For 7 crystals of four elements, the table gives the band gap, effective hole mass and effective electron mass as we calculate them with r2SCAN, using VASP 6.6.1. These calculations start from structures that we relax beforehand with LDA.

```json
[
  {"crystal": "ScAlBi2O6", "structure": "R3", "band gap (eV)": 3.39, "hole mass (mₑ)": 1.6, "electron mass (mₑ)": 0.5},
  {"crystal": "ZrSnPb2O6", "structure": "R3m", "band gap (eV)": 3.50, "hole mass (mₑ)": 0.8, "electron mass (mₑ)": 0.4},
  {"crystal": "YScAl2N4", "structure": "P2/m", "band gap (eV)": 1.02, "hole mass (mₑ)": 0.5, "electron mass (mₑ)": 0.4},
  {"crystal": "YSc2AlN4", "structure": "Pmmm", "band gap (eV)": 0.58, "hole mass (mₑ)": 0.4, "electron mass (mₑ)": 0.3},
  {"crystal": "Ge4SN4O", "structure": "Cm", "band gap (eV)": 3.23, "hole mass (mₑ)": 2.1, "electron mass (mₑ)": 0.3},
  {"crystal": "LaSc2BiO6", "structure": "P-3m1", "band gap (eV)": 1.76, "hole mass (mₑ)": 1.5, "electron mass (mₑ)": 0.5},
  {"crystal": "AlIn3B2N6", "structure": "P31m", "band gap (eV)": 1.27, "hole mass (mₑ)": 0.5, "electron mass (mₑ)": 0.2}
]
```

- The band gap ranges from 0.58 eV for YSc2AlN4 to 3.50 eV for ZrSnPb2O6.
- Crystals with a larger effective hole mass mostly have a larger band gap as well.
- The tendency does not hold for Ge4SN4O and ZrSnPb2O6. Although Ge4SN4O has the larger effective hole mass of the two, 2.1 mₑ against 0.8 mₑ, its band gap of 3.23 eV is smaller than the 3.50 eV of ZrSnPb2O6.
- Averaged over the 4 crystals that contain oxygen, the band gap is 2.97 eV, against 0.96 eV for the remaining crystals.

Whether all of these crystals can be made lies outside what such calculations show, and some are known only on paper.